Formation energy and density of states near the Fermi level of crystals that contain lanthanum

We consider 17 crystals that contain lanthanum. Their formation energy and density of states near the Fermi level were calculated at the LDA level with Quantum ESPRESSO and are listed in the table. The mean atomic mass needs no calculation, since it follows from the chemical formula alone.

```
crystal     structure  formation energy (eV/atom)  mean atomic mass (u)  DOS within 0.2 eV of the Fermi level (states/eV per atom)
LiLaVAs2         Pmmm                     -0.6863                  69.3                                                       0.66
La2NiSi3        P-6m2                     -0.7358                  70.1                                                       0.73
SrLaGe4        P6/mmm                     -0.5986                  86.2                                                       0.49
LaPd2As2       I4/mmm                     -0.9287                 100.3                                                       0.31
La2AlFeO6       Fm-3m                     -3.2178                  45.7                                                       0.43
LaH2         fluorite                     -0.7683                  47.0                                                       0.31
LaB6            Pm-3m                     -0.5666                  29.1                                                       0.13
LaSc3C          Pm-3m                     -0.1029                  57.2                                                       1.26
LaPb3      Cu3Au type                     -0.5262                 190.1                                                       0.65
LaZn        CsCl type                     -0.2720                 102.1                                                       0.97
La2TiRuO6      P4/mmm                     -3.0362                  52.3                                                       0.27
La2ScTa          Pmm2                      0.4185                 125.9                                                       1.28
LaSc3B          Pm-3m                     -0.0135                  56.9                                                       1.40
LaMgSi         I4_1md                     -0.4329                  63.8                                                       0.82
SrLaCuO4         I4mm                     -2.6056                  50.6                                                       0.24
La3Sc        P6_3/mmc                      0.0606                 115.4                                                       1.43
LaAuSb2        P4/nmm                     -0.8105                 144.8                                                       0.29
```

The highest formation energy in the table belongs to La2ScTa (0.4185 eV/atom), and the lowest to La2AlFeO6 (-3.2178 eV/atom). As a rule, though not without exceptions, the crystals with the higher densities of states near the Fermi level also show the higher formation energies.

La2AlFeO6 runs against this trend. Its density of states near the Fermi level is higher than that of LaB6 (0.43 states/eV per atom against 0.13 states/eV per atom), yet its formation energy is lower (-3.2178 eV/atom against -0.5666 eV/atom). A mean formation energy of -2.9532 eV/atom is found for the 3 crystals that contain oxygen, compared with -0.4259 eV/atom for the rest.